# Films with (11-20) faces: surface energy and mean nearest-neighbour distance

Calculations with SevenNet-0 in SevenNet were carried out for 8 films with (11-20) faces. The table gives the resulting surface energy and mean nearest-neighbour distance.

```
crystal        crystal structure   film  surface energy (J/m²)  mean nearest-neighbour distance (Å)
LaY(11-20)                  P3m1  5.5 Å                    0.5                                 3.36
Al2CS(11-20)                 R3m  3.5 Å                    0.6                                 2.00
LiTaO3(11-20)                R3c  5.1 Å                    0.9                                 1.88
MgZnO2(11-20)               P3m1  6.6 Å                    1.1                                 1.93
ScAlO3(11-20)                R3c  7.6 Å                    1.4                                 1.90
ZrSiC2(11-20)                R3m  8.2 Å                    1.6                                 1.93
HfWC(11-20)                 P3m1  7.7 Å                    2.4                                 2.11
TiMoC(11-20)                P3m1  6.0 Å                    2.6                                 2.04
```

The surface energy and the mean nearest-neighbour distance do not appear to be related in any clear way here. The largest mean nearest-neighbour distance in the table belongs to LaY(11-20), at 3.36 Å. The smallest belongs to LiTaO3(11-20), at 1.88 Å.